**Longitudinal speed of sound, Debye temperature and elastic constant C44 in crystals of space group P3m1 that contain antimony**

We calculated the longitudinal speed of sound, Debye temperature and elastic constant C44 of 9 crystals of space group P3m1 that contain antimony. The method was PET-OMAD-S. The program was UPET. The results are collected in the table below. The mean atomic mass is not a calculated result. It follows directly from the chemical formula.

\begin{tabular}{lrrrr}
\hline
crystal & longitudinal speed of sound (km/s) & elastic Debye temperature (K) & C44 (GPa) & mean atomic mass (u) \\
\hline
PdPtSbAs & 3.721 & 162.2 & 11 & 125 \\
Ca2SbCl & 3.709 & 176.1 & 4 & 59 \\
Ga2InSb3 & 3.656 & 214.2 & 20 & 103 \\
Y3Sc2InSb6 & 3.992 & 231.2 & 38 & 100 \\
Al2InSb3 & 4.081 & 241.7 & 22 & 89 \\
AlInSbAs & 4.157 & 244.8 & 22 & 85 \\
Ga2BSb3 & 4.197 & 265.2 & 27 & 86 \\
Al3SbAsP & 5.476 & 348.4 & 30 & 51 \\
B3Sb2As & 6.084 & 475.0 & 71 & 58 \\
\hline
\end{tabular}

The elastic constant C44 is highest for B3Sb2As. Its value is 71 GPa. The elastic constant C44 is lowest for Ca2SbCl. Its value is 4 GPa. A pattern appears when we sort by elastic constant C44. As the elastic constant C44 becomes higher, the Debye temperature mostly becomes higher. Some crystals may break the pattern. Not every crystal follows this trend. Compare Y3Sc2InSb6 with AlInSbAs. Y3Sc2InSb6 has the higher elastic constant C44 of the two, 38 GPa against 22 GPa. Yet its Debye temperature is lower, 231.2 K against 244.8 K.